### Crystals of space group I-4m2: minimum optical phonon frequency, Poisson's ratio and longitudinal speed of sound

We calculated the minimum optical phonon frequency, Poisson's ratio and longitudinal speed of sound of 9 crystals of space group I-4m2. The method was PBEsol, and the program was Quantum ESPRESSO.

```
crystal     min. optical phonon at Γ (cm⁻¹)  Poisson's ratio  longitudinal speed of sound (km/s)
Cd2HgTe2Se                               23           0.3582                               3.133
ZnCd2Te3                                 34           0.3375                               3.392
AlGa2As3                                 72           0.2534                               5.159
AlGa2As2N                                71           0.2847                               5.548
MgZn2O3                                 117           0.3637                               6.348
Al2GaAsP2                                92           0.2644                               6.451
Ga2InN3                                 122           0.2902                               6.530
AlGa2P3                                  95           0.2543                               6.563
AlGa2N3                                 172           0.2629                               8.076
```

The longitudinal speed of sound of AlGa2N3 is the highest in this set, at 8.076 km/s. At the other end, Cd2HgTe2Se has a longitudinal speed of sound of 3.133 km/s. The longitudinal speed of sound generally increases with the minimum optical phonon frequency. This holds for most, though not necessarily all, of the crystals. AlGa2As3 and AlGa2As2N run against this trend. AlGa2As3 has the higher minimum optical phonon frequency (72 cm⁻¹ against 71 cm⁻¹). Yet its longitudinal speed of sound is lower, at 5.159 km/s against 5.548 km/s. 6 crystals in the table contain gallium. Their mean longitudinal speed of sound is 6.388 km/s. The remaining crystals average 4.291 km/s.